We calculated the maximum atomic spin moment and gap between filled and empty levels for 8 point defects in crystals that contain chlorine, using LDA in GPAW, and collected the results in the table that follows. Before any of this, the structures had been relaxed with a different method, r2SCAN.

| crystal | crystal structure | defect | max. spin moment of an atom (μB) | gap between filled and empty levels (eV) |
|---|---|---|---|---|
| CsClO3 | P2_1/m | 25% Se | 0.14 | 0.59 |
| K2PtCl4 | P4/mmm | Sb-doped, cell of 28 atoms | 0.29 | 0.45 |
| CaCl2 | Pnnm | Cl vacancy, cell of 23 atoms | 0.04 | 0.40 |
| LiCl | rock salt | Zn-doped, cell of 54 atoms | 0.42 | 0.17 |
| Ba2TlPCl2 | P-6m2 | Tl-on-Ba antisite, cell of 24 atoms | 0.06 | 0.03 |
| Cs3P2Cl9 | P-3m1 | P vacancy, cell of 27 atoms | 0.14 | 0.00 |
| CdHClO | P6_3mc | N-doped, cell of 32 atoms | 0.22 | 0.00 |
| K3I2Cl | P-3m1 | Te-doped, cell of 24 atoms | 0.33 | 0.00 |

Sorting by maximum atomic spin moment leaves the gaps between filled and empty levels scattered, so for this set there is no clear link between them.